**Calculated formation energy and mean nearest-neighbour distance of crystals of space group Cmmm that contain germanium**

For 12 crystals of space group Cmmm that contain germanium, the formation energy and mean nearest-neighbour distance were calculated in MACE with MACE-MPA-0, and the table collects the results.

```
crystal     formation energy (eV/atom)  mean nearest-neighbour distance (Å)
Zr2SiGeO8                      -2.7648                                 1.89
HfSiGeSnO8                     -2.4218                                 1.88
SiGe2SnO8                      -1.9885                                 1.87
GeSn3O8                        -1.7896                                 1.99
GeTeO4                         -1.2981                                 1.97
ZnGe3O4                        -0.9027                                 2.28
CaGe2                          -0.3929                                 2.69
TiNbGe2                        -0.3456                                 2.62
Ge3PbTe4                       -0.1539                                 3.03
MnGe3Te4                       -0.1051                                 2.96
RuGeSe4                        -0.0285                                 2.50
GeTeS4                          0.1287                                 2.48
```

Where the formation energy was higher, the mean nearest-neighbour distance was usually larger too. This did not hold for GeTeS4 and CaGe2. GeTeS4 had a higher formation energy (0.1287 eV/atom, against -0.3929 eV/atom for CaGe2), and yet its mean nearest-neighbour distance was smaller: 2.48 Å against 2.69 Å. The smallest mean nearest-neighbour distance in the table belonged to SiGe2SnO8 (1.87 Å), the largest to Ge3PbTe4 (3.03 Å).